The following table gives calculated values for 9 films with (110) faces that contain titanium: the work function and density of states near the Fermi level, obtained with PBE in GPAW. The structures used here come from an earlier relaxation with PBEsol.

| crystal | crystal structure | film | work function (eV) | DOS within 0.2 eV of the Fermi level (states/eV per atom) |
|---|---|---|---|---|
| TiVC2(110) | P4/mmm | 8.4 Å | 4.090 | 0.328 |
| HfTiSi4(110) | F222 | 4.2 Å | 3.607 | 0.466 |
| ZrTiSi2(110) | Pmn2_1 | 9.7 Å | 4.115 | 0.550 |
| TiWSi4(110) | F222 | 6.1 Å | 4.269 | 0.608 |
| TiSiGe(110) | C2/c | 7.6 Å | 3.374 | 0.616 |
| TiVSi4(110) | F222 | 8.1 Å | 4.127 | 0.641 |
| TiAl(110) | P4/mmm | 11.9 Å | 4.060 | 0.912 |
| TiCo(110) | – | 12 Å, Ti at the surface | 4.116 | 0.973 |
| Ti(110) | fcc | 5.7 Å | 3.343 | 1.802 |

Of the crystals in the table, Ti(110) has the highest density of states near the Fermi level (1.802 states/eV per atom) and TiVC2(110) has the lowest density of states near the Fermi level (0.328 states/eV per atom). Sorting the crystals by work function leaves the density of states near the Fermi level without any clear order, so the two appear unrelated in this set. The work function of TiSiGe(110) (3.374 eV) is close to that of Ti(110) (3.343 eV). Their density of states near the Fermi level, however, differs clearly, at 0.616 states/eV per atom against 1.802 states/eV per atom. A mean density of states near the Fermi level of 0.576 states/eV per atom is found for the 5 crystals that contain silicon, against 1.004 states/eV per atom for the remaining ones.